This table holds the density, mean nearest-neighbour distance and formation energy of 16 crystals of three elements. The numbers come from PET-MAD-S 1.6 calculations run in UPET.

```
crystal            density (g/cm³)  mean nearest-neighbour distance (Å)  formation energy (eV/atom)
Mg14AlCd (P-6m2)              2.28                                 3.11                       -0.01
Sn5Te3S2 (I4/mmm)             5.84                                 2.95                       -0.29
Mg10Al3Sn (Cm)                2.43                                 2.87                       -0.03
NaAuAs (P6_3/mmc)             6.91                                 2.76                       -0.37
Hf4Si3Ge (P2/m)              10.14                                 2.70                       -0.46
Cu3Au5Sn8 (P2/m)             10.35                                 2.70                       -0.08
Li2ZnGe (F-43m)               4.50                                 2.63                       -0.37
SiGe2Sn (C2/m)                4.87                                 2.46                        0.06
Si2Ge3Sn (Cc)                 4.62                                 2.44                        0.04
Ti2GaN (P6_3/mmc)             5.75                                 2.25                       -1.36
HfTaC2 (P-6m2)               12.82                                 2.24                       -0.30
Ta3Nb2C5 (Immm)              11.71                                 2.22                       -0.72
NbMoN2 (Imm2)                 8.63                                 2.19                       -0.90
Zn2BeS3 (Imm2)                3.68                                 2.19                       -1.10
TiWN2 (P-6m2)                10.89                                 2.13                       -1.04
MgPbF4 (Pmn2_1)               6.56                                 2.11                       -3.06
```

As a rule, a larger mean nearest-neighbour distance comes with a higher formation energy. There may be exceptions. Take Sn5Te3S2 and SiGe2Sn. The mean nearest-neighbour distance of Sn5Te3S2 is larger (2.95 Å vs. 2.46 Å), but its formation energy is lower (-0.29 eV/atom vs. 0.06 eV/atom). This goes against the trend. Similar mean nearest-neighbour distance does not mean similar formation energy. TiWN2 has 2.13 Å and MgPbF4 has 2.11 Å. But the formation energy is -1.04 eV/atom for TiWN2 and -3.06 eV/atom for MgPbF4.